We calculated the volume per atom and density of 9 crystals of three elements with PBE, using Quantum ESPRESSO 7.5. The results are given in the table. Mean atomic masses are taken from the formulas, not from the calculations.

```json
[
  {"crystal": "AlSbO4", "structure": "P3_121", "mean atomic mass (u)": 35.5, "volume per atom (Å³)": 16.370, "density (g/cm³)": 3.6},
  {"crystal": "NaNbO3", "structure": "Cmcm", "mean atomic mass (u)": 32.8, "volume per atom (Å³)": 12.161, "density (g/cm³)": 4.5},
  {"crystal": "CrAgS2", "structure": "R3m", "mean atomic mass (u)": 56.0, "volume per atom (Å³)": 18.518, "density (g/cm³)": 5.0},
  {"crystal": "ZnSnN2", "structure": "P3m1", "mean atomic mass (u)": 53.0, "volume per atom (Å³)": 14.047, "density (g/cm³)": 6.3},
  {"crystal": "GaInN2", "structure": "Pmc2_1", "mean atomic mass (u)": 53.1, "volume per atom (Å³)": 13.720, "density (g/cm³)": 6.4},
  {"crystal": "AgNbO3", "structure": "R3c", "mean atomic mass (u)": 49.8, "volume per atom (Å³)": 12.586, "density (g/cm³)": 6.6},
  {"crystal": "Sc2TlBi3", "structure": "P-6m2", "mean atomic mass (u)": 153.5, "volume per atom (Å³)": 30.978, "density (g/cm³)": 8.2},
  {"crystal": "HfTa2Si6", "structure": "C222", "mean atomic mass (u)": 78.8, "volume per atom (Å³)": 15.123, "density (g/cm³)": 8.6},
  {"crystal": "TiNbRu2", "structure": "Heusler", "mean atomic mass (u)": 85.7, "volume per atom (Å³)": 15.339, "density (g/cm³)": 9.3}
]
```

Crystals with a larger volume per atom mostly have a higher mean atomic mass as well. An exception is AlSbO4. Its volume per atom is larger than that of GaInN2 (16.370 Å³ against 13.720 Å³), but its mean atomic mass is lower: 35.5 u against 53.1 u. Of all entries, Sc2TlBi3 has the largest volume per atom (30.978 Å³). NaNbO3 has the smallest (12.161 Å³).